The following table gives calculated values for the density and mean nearest-neighbour distance of 15 crystals of space group P3m1. The calculations were carried out in LAMMPS with Stillinger-Weber. The column of mean atomic masses requires no calculation of this kind, since it is determined by the formula alone.

```json
[
  {"crystal": "Cd2Hg4Te3S3", "mean atomic mass (u)": 126, "density (g/cm³)": 7.194, "mean nearest-neighbour distance (Å)": 2.62},
  {"crystal": "Zn2Cd3HgTe6", "mean atomic mass (u)": 120, "density (g/cm³)": 6.222, "mean nearest-neighbour distance (Å)": 2.71},
  {"crystal": "Hg8SeS7", "mean atomic mass (u)": 119, "density (g/cm³)": 7.773, "mean nearest-neighbour distance (Å)": 2.54},
  {"crystal": "Zn5HgTe6", "mean atomic mass (u)": 108, "density (g/cm³)": 6.126, "mean nearest-neighbour distance (Å)": 2.65},
  {"crystal": "Cd8Te3Se5", "mean atomic mass (u)": 105, "density (g/cm³)": 5.813, "mean nearest-neighbour distance (Å)": 2.66},
  {"crystal": "Zn3CdTe4", "mean atomic mass (u)": 102, "density (g/cm³)": 5.725, "mean nearest-neighbour distance (Å)": 2.66},
  {"crystal": "Zn3Hg3Se5S", "mean atomic mass (u)": 102, "density (g/cm³)": 6.833, "mean nearest-neighbour distance (Å)": 2.50},
  {"crystal": "Cd8Te3Se4S", "mean atomic mass (u)": 102, "density (g/cm³)": 5.727, "mean nearest-neighbour distance (Å)": 2.62},
  {"crystal": "Zn3Cd3Te4Se2", "mean atomic mass (u)": 100, "density (g/cm³)": 5.755, "mean nearest-neighbour distance (Å)": 2.61},
  {"crystal": "Cd6TeS5", "mean atomic mass (u)": 80, "density (g/cm³)": 5.085, "mean nearest-neighbour distance (Å)": 2.54},
  {"crystal": "Zn3CdTe2S2", "mean atomic mass (u)": 78, "density (g/cm³)": 5.177, "mean nearest-neighbour distance (Å)": 2.49},
  {"crystal": "Cd8SeS7", "mean atomic mass (u)": 75, "density (g/cm³)": 4.958, "mean nearest-neighbour distance (Å)": 2.53},
  {"crystal": "Zn2CdSe2S", "mean atomic mass (u)": 72, "density (g/cm³)": 5.107, "mean nearest-neighbour distance (Å)": 2.43},
  {"crystal": "ZnCd7S8", "mean atomic mass (u)": 69, "density (g/cm³)": 4.772, "mean nearest-neighbour distance (Å)": 2.49},
  {"crystal": "Zn8SeS7", "mean atomic mass (u)": 52, "density (g/cm³)": 4.250, "mean nearest-neighbour distance (Å)": 2.35}
]
```

Of the crystals in the table, Zn2Cd3HgTe6 has the largest mean nearest-neighbour distance, 2.71 Å, and Zn8SeS7 has the smallest, 2.35 Å. In most cases, a crystal whose mean nearest-neighbour distance is larger also has a mean atomic mass that is higher. The tendency does not hold for every pair. Compare Zn3CdTe4 and Hg8SeS7: Zn3CdTe4 has the larger mean nearest-neighbour distance (2.66 Å against 2.54 Å), while its mean atomic mass is lower (102 u against 119 u). A similar mean nearest-neighbour distance does not imply a similar mean atomic mass, as Hg8SeS7 (2.54 Å, 119 u) and Cd8SeS7 (2.53 Å, 75 u) show. The series Zn8SeS7 2.35 Å, Cd8SeS7 2.53 Å, Hg8SeS7 2.54 Å is instructive. Only one element changes, moving down a group of the periodic table, and the mean nearest-neighbour distance rises at every step.